### The electron affinity, minimum direct gap, surface energy and ionisation energy of films that contain germanium

Below are calculated electron affinity, minimum direct gap, surface energy and ionisation energy for 8 films that contain germanium. The calculations used PBE and ran in GPAW.

```
crystal         crystal structure    film  electron affinity (eV)  minimum direct gap (eV)  surface energy (J/m²)  ionisation energy (eV)
GeSe2(100)                   Fdd2   6.9 Å                     4.2                     1.24                    0.3                   5.364
Mg6SiGeSn(100)               Imm2   4.6 Å                     3.3                     0.49                    0.6                   3.811
Si2GeC(010)                    Cm   3.4 Å                     4.0                     1.04                    0.7                   4.850
CaGaGeH(11-20)               P3m1   6.2 Å                     3.7                     0.52                    0.7                   4.085
Si3Ge2C(100)                 Imm2   3.6 Å                     4.2                     1.25                    0.8                   4.981
NaGe2N3(110)               Cmc2_1  15.1 Å                     2.7                     2.21                    1.1                   4.642
MgGeN2(100)                Pna2_1   8.3 Å                     3.6                     1.32                    1.6                   4.842
SiGeN2O(010)                   Cc  11.4 Å                     4.2                     2.39                    1.7                   6.596
```

There is a clear trend. A larger minimum direct gap tends to come with a higher surface energy. A few crystals may break it. The tendency does not hold for GeSe2(100) and CaGaGeH(11-20). With 1.24 eV against 0.52 eV, GeSe2(100) has the larger minimum direct gap, but with 0.3 J/m² against 0.7 J/m², its surface energy is lower.

The 3 crystals that contain nitrogen have a mean surface energy of 1.5 J/m². The others average 0.6 J/m². At the top for surface energy stands SiGeN2O(010), with 1.7 J/m². At the bottom stands GeSe2(100), with 0.3 J/m².